### Overview of distance to the site's neighbours and maximum gap near the Fermi level in point defects in crystals that contain scandium

For 14 point defects in crystals that contain scandium, the distance to the site's neighbours and maximum gap near the Fermi level were calculated with r2SCAN using the unnamed plane-wave code, and the results are given below.

```
crystal    crystal structure                             defect  mean distance to neighbours (Å)  max. gap near the Fermi level (eV)
ScAuSn          half-Heusler                            6.25% Y                           2.8794                                 0.2
Sc4C3                   R-3m                            8.33% N                           2.4068                                 0.4
Sc2Se3                   R-3         Sn-doped, cell of 40 atoms                           2.8106                                 0.6
Sc5InN6                 P2/m          O-doped, cell of 24 atoms                           2.3107                                 1.0
ScSbTe2Se                  –  Sn-doped, sheet, cell of 35 atoms                           2.9404                                 1.1
Sc3In2N5                R-3m         Cd-doped, cell of 30 atoms                           2.3959                                 1.7
ScN              zinc blende         Pb-doped, cell of 32 atoms                           2.3527                                 1.7
ScFeBi2O6                 R3                           4.17% Cl                           2.8813                                 1.7
ScTaO4                  P2/c         Si-doped, cell of 24 atoms                           2.2672                                 1.8
Sc2GaN3               Cmc2_1         Cd-doped, cell of 36 atoms                           2.3280                                 1.8
Sr2ScBiO6                R-3         Lu-doped, cell of 40 atoms                           2.2881                                 2.0
CaSc2O4                 Cmcm         In-doped, cell of 42 atoms                           2.2814                                 3.3
ScZnAlO4                 R3m         Si-doped, cell of 28 atoms                           1.7547                                 3.6
ScSbO4                   I-4         Lu-doped, cell of 48 atoms                           2.0621                                 4.3
```

The largest distance to the site's neighbours in the table belongs to Sn-doped ScSbTe2Se (2.9404 Å), the smallest to Si-doped ScZnAlO4 (1.7547 Å). Where the distance to the site's neighbours is larger, the maximum gap near the Fermi level is usually smaller.

Compare Sn-doped ScSbTe2Se and Sc4C3 with 8.33% N: the distance to the site's neighbours is 2.9404 Å for Sn-doped ScSbTe2Se and 2.4068 Å for Sc4C3 with 8.33% N, yet the maximum gap near the Fermi level of Sn-doped ScSbTe2Se, 1.1 eV, is larger than that of Sc4C3 with 8.33% N, 0.4 eV. The tendency also fails for Cd-doped Sc3In2N5 relative to O-doped Sc5InN6: despite a larger distance to the site's neighbours (2.3959 Å against 2.3107 Å), Cd-doped Sc3In2N5 shows a larger maximum gap near the Fermi level, namely 1.7 eV against 1.0 eV.